For 7 crystals of space group Cm that contain nitrogen we calculated the band gaps with r2SCAN in VASP. The values are set out in the following table. The geometries used here are those obtained from an earlier relaxation with PBEsol. The mean atomic mass is not a calculated result: it follows directly from the chemical formula.

\begin{tabular}{lrr}
\hline
crystal & band gap (eV) & mean atomic mass (u) \\
\hline
YAl2Ga2InN6 & 2.14 & 40.10 \\
AlInB4N6 & 3.42 & 22.42 \\
ZrHf2TiN4 & 0.00 & 69.01 \\
Zr5Hf2CN6 & 0.00 & 64.94 \\
Ga2InN3 & 1.12 & 49.38 \\
Al7BN8 & 4.74 & 19.48 \\
HfTiW2N4O4 & 1.22 & 59.51 \\
\hline
\end{tabular}

Averaged over the 3 crystals that contain aluminium, the band gap is 3.43 eV. For the others the mean is 0.58 eV. Broadly, band gap and mean atomic mass move in opposite directions: where the band gap is larger, the mean atomic mass is usually lower. HfTiW2N4O4 and Ga2InN3 are an exception: the band gap of HfTiW2N4O4 is larger (1.22 eV against 1.12 eV), but its mean atomic mass of 59.51 u is higher than that of Ga2InN3 (49.38 u).